## Calculated band gaps for crystals that contain arsenic

The band gaps given here for 12 crystals that contain arsenic are results of PBE+D3 calculations carried out with CP2K 2026.2. All structures had been relaxed with PBEsol before the values were calculated. The mean atomic mass column follows directly from the formula, not from the calculations.

| crystal | structure | mean atomic mass (u) | band gap (eV) |
|---|---|---|---|
| GaIn4As3P2 | R3m | 81.6 | 0.00 |
| In4SbAs3 | Amm2 | 100.7 | 0.00 |
| AlInAsP | P3m1 | 61.9 | 0.85 |
| Al5As2P3 | Imm2 | 37.8 | 1.36 |
| In4SbAs2P | Pmm2 | 95.2 | 0.00 |
| AlGaInAs3 | Imm2 | 72.7 | 0.48 |
| AlIn6Sb2As5 | Cm | 95.3 | 0.00 |
| In4SbAs3 | Pmm2 | 100.7 | 0.00 |
| Al5As2P3 | I-4m2 | 37.8 | 1.47 |
| K3Na3Cu6As4 | Cm | 54.2 | 0.71 |
| Al3As2P | Imm2 | 43.6 | 1.45 |
| Al5In2As7 | I-4m2 | 63.5 | 1.11 |

A mean band gap of 0.30 eV is found for the 8 crystals that contain indium, compared with 1.25 eV for the rest. Crystals with a higher mean atomic mass tend to have a smaller band gap. This does not hold for Al5In2As7 and K3Na3Cu6As4. The mean atomic mass of Al5In2As7 is higher, 63.5 u against 54.2 u, while its band gap is larger, 1.11 eV against 0.71 eV.